A worked example: band gap, formation energy, density and mean nearest-neighbour distance in crystals that contain zinc

We calculated the band gap, formation energy, density and mean nearest-neighbour distance of 16 crystals that contain zinc with PBEsol, running the calculations in SIESTA 5.4.2. The table gathers the results.

```
crystal         structure  band gap (eV)  formation energy (eV/atom)  density (g/cm³)  mean nearest-neighbour distance (Å)
MgZnF4            P-42_1m            4.9                     −3.0335              4.0                                 2.01
Ba4ZnCu2HgO8       I4/mmm            0.0                     −1.8278              6.4                                 2.10
Zn2GaIn3O8           R-3m            1.4                     −1.7468              6.5                                 2.05
ZnSnO3                R-3            1.2                     −1.6996              6.7                                 2.05
Zn2CdO3            Cmc2_1            0.3                     −1.4762              6.2                                 2.00
ZnCuO2             P4/mmm            0.0                     −1.1367              7.1                                 2.10
MgZn2CdS4              Pm            2.1                     −0.9811              3.8                                 2.36
MgZn3Se2S2           P3m1            1.8                     −0.8876              4.2                                 2.38
ZnCdTeSe             P3m1            0.0                     −0.3647              5.6                                 2.60
ZnHgTeS              P3m1            0.0                     −0.3305              6.5                                 2.47
Li3ZnSn               R3m            0.0                     −0.3175              4.2                                 2.70
Zn4CdTe5              R3m            1.1                     −0.2470              5.8                                 2.64
KZn4As3            P4/mmm            0.3                     −0.2223              5.2                                 2.64
TaMnZn               Ama2            0.0                     −0.1265             12.4                                 2.42
LiZnAl               P4mm            0.0                      0.0235              3.4                                 2.71
KZn2          cubic Laves            0.0                      0.2269              4.2                                 3.04
```

For mean nearest-neighbour distance, the table runs from 2.00 Å for Zn2CdO3 up to 3.04 Å for KZn2. In this table, mean nearest-neighbour distance and formation energy tend to move in the same direction, with a larger mean nearest-neighbour distance in most cases pairing with a higher formation energy. The trend breaks for Ba4ZnCu2HgO8 and Zn2CdO3: Ba4ZnCu2HgO8 has a larger mean nearest-neighbour distance (2.10 Å, against 2.00 Å for Zn2CdO3), but the formation energy of Ba4ZnCu2HgO8 is lower, at −1.8278 eV/atom against −1.4762 eV/atom. For MgZnF4, the mean nearest-neighbour distance is 2.01 Å and the formation energy is −3.0335 eV/atom. For Zn2CdO3, the mean nearest-neighbour distance is 2.00 Å, close to that of MgZnF4, but the formation energy is −1.4762 eV/atom.

Keep in mind that PBEsol tends to give band gaps that are smaller than measured values.